## Crystals that contain hafnium: volume per atom and formation energy

We ran r2SCAN calculations in the unnamed plane-wave code for 12 crystals that contain hafnium. The table shows the resulting volume per atom and formation energy. The mean atomic mass is not a calculated result. It follows from the formula. Some of these crystals exist only on paper. The calculations do not show whether they can all be made.

<table>
<tr><th>crystal</th><th>volume per atom (Å³)</th><th>mean atomic mass (u)</th><th>formation energy (eV/atom)</th></tr>
<tr><td>Zr3HfSi8 (Cm)</td><td>16.609</td><td>56</td><td>-0.6383</td></tr>
<tr><td>Hf3AlC2 (P6_3/mmc)</td><td>15.243</td><td>98</td><td>-0.9361</td></tr>
<tr><td>HfPbO3 (P4mm)</td><td>14.294</td><td>87</td><td>-2.7527</td></tr>
<tr><td>HfNbPb2O6 (P4/mmm)</td><td>13.755</td><td>78</td><td>-2.4266</td></tr>
<tr><td>HfTiO4 (I-4m2)</td><td>12.704</td><td>48</td><td>-3.5212</td></tr>
<tr><td>Hf2CN (R-3m)</td><td>12.060</td><td>96</td><td>-1.5858</td></tr>
<tr><td>ZrHfN2 (P-6m2)</td><td>11.835</td><td>74</td><td>-1.8815</td></tr>
<tr><td>Zr3HfNb2N6 (P3m1)</td><td>11.526</td><td>60</td><td>-1.6547</td></tr>
<tr><td>HfO2 (P4_2/nmc)</td><td>11.094</td><td>70</td><td>-3.7541</td></tr>
<tr><td>HfNb3N4 (I4/mmm)</td><td>10.951</td><td>64</td><td>-1.3068</td></tr>
<tr><td>HfTiN2 (P4/nmm)</td><td>10.700</td><td>64</td><td>-1.8952</td></tr>
<tr><td>HfNbMo2N4 (P3m1)</td><td>10.562</td><td>65</td><td>-0.8632</td></tr>
</table>

There is no clear trend between formation energy and volume per atom among these crystals. For the 4 crystals that contain oxygen, the formation energy averages -3.1136 eV/atom. The remaining crystals average -1.3452 eV/atom. In formation energy, HfO2 sits at the bottom with -3.7541 eV/atom. Zr3HfSi8 sits at the top with -0.6383 eV/atom.